So what's in the table: 8 point defects in crystals that contain cobalt, with density of states near the Fermi level and maximum atomic spin moment for each, worked out using vdW-DF-cx in SIESTA. All structures had already been relaxed with PBEsol before these calculations.

| crystal | crystal structure | defect | DOS within 0.4 eV of the Fermi level (states/eV per atom) | max. spin moment of an atom (μB) |
|---|---|---|---|---|
| Fe3CoNi8 | Pmmm | 12.5% Al | 0.93 | 2.833 |
| Fe7Co4Ni3 | P4/mmm | 14.3% Zn | 0.96 | 2.733 |
| ZnCoO2 | P-4m2 | O interstitial, cell of 33 atoms | 0.50 | 2.258 |
| VCoSb | half-Heusler | Mo-doped, cell of 24 atoms | 1.03 | 1.437 |
| HfCoNiSi2 | C2/m | Co-on-Hf antisite, cell of 30 atoms | 0.66 | 0.348 |
| LaCo2P2 | I4/mmm | La vacancy, cell of 24 atoms | 0.80 | 0.286 |
| Co3W | P6_3/mmc | Pd-doped, cell of 24 atoms | 0.85 | 0.261 |
| NbCo4Mo | F-43m | Sc-doped, cell of 24 atoms | 1.62 | 0.023 |

Of all the crystals listed, Fe3CoNi8 with 12.5% Al comes out with the largest maximum atomic spin moment, 2.833 μB, while Sc-doped NbCo4Mo has the smallest, 0.023 μB. Sorting by maximum atomic spin moment doesn't put density of states near the Fermi level in any recognisable order here. If you split off the 3 crystals that contain nickel, their average maximum atomic spin moment is 1.971 μB, compared with 0.853 μB for the others.